The table lists the mean nearest-neighbour distance, formation energy and density of states near the Fermi level of 16 crystals that contain tin, which I calculated with LDA in VASP. I list the mean atomic mass for reference. It comes from the formula, not from the calculations.

```
crystal      structure  mean nearest-neighbour distance (Å)  formation energy (eV/atom)  DOS within 0.2 eV of the Fermi level (states/eV per atom)  mean atomic mass (u)
Al2CdSnO6        P-6m2                               1.9822                      -1.949                                                       0.11                  38.1
LiMg2Sn             Cm                               2.9652                      -0.175                                                       0.33                  43.6
MoSnO4            Cmmm                               2.0079                      -2.035                                                       0.49                  46.4
Ca2TaSnO6       P4/mmm                               2.1514                      -2.761                                                       0.42                  47.6
Ti4CdSnC2        P-6m2                               2.3057                      -0.732                                                       0.42                  55.8
LiCu2Sn       P6_3/mmc                               2.4533                      -0.228                                                       0.22                  63.2
Ni3Sn            Fm-3m                               2.5087                      -0.192                                                       0.64                  73.7
SnS           P4_2/mmc                               2.6479                      -0.249                                                       0.48                  75.4
Zr4CdSnC2        P-6m2                               2.4777                      -0.752                                                       0.49                  77.5
SiSnTe2S2           Pm                               2.4989                      -0.211                                                       0.39                  77.7
LiPdSn2        Heusler                               2.8638                      -0.419                                                       0.44                  87.7
Cu3Ag2AuSn2         Pm                               2.7204                       0.004                                                       0.27                 105.1
Hf4CdSnC2        P-6m2                               2.4426                      -0.758                                                       0.36                 121.1
SnPbSb2          P-6m2                               2.9720                       0.121                                                       0.26                 142.4
NiAu2Sn        Heusler                               2.7557                       0.033                                                       0.54                 142.8
ZnHg3Pt3Sn        Pmm2                               2.7264                      -0.071                                                       0.32                 171.4
```

At the top of the range in density of states near the Fermi level is Ni3Sn with 0.64 states/eV per atom, at the bottom Al2CdSnO6 with 0.11 states/eV per atom. Across these crystals, the formation energy shows no clear dependence on the density of states near the Fermi level. Along Ti4CdSnC2 0.42 states/eV per atom, Zr4CdSnC2 0.49 states/eV per atom, Hf4CdSnC2 0.36 states/eV per atom, one element goes down a group of the periodic table, and the density of states near the Fermi level rises at some steps and falls at others.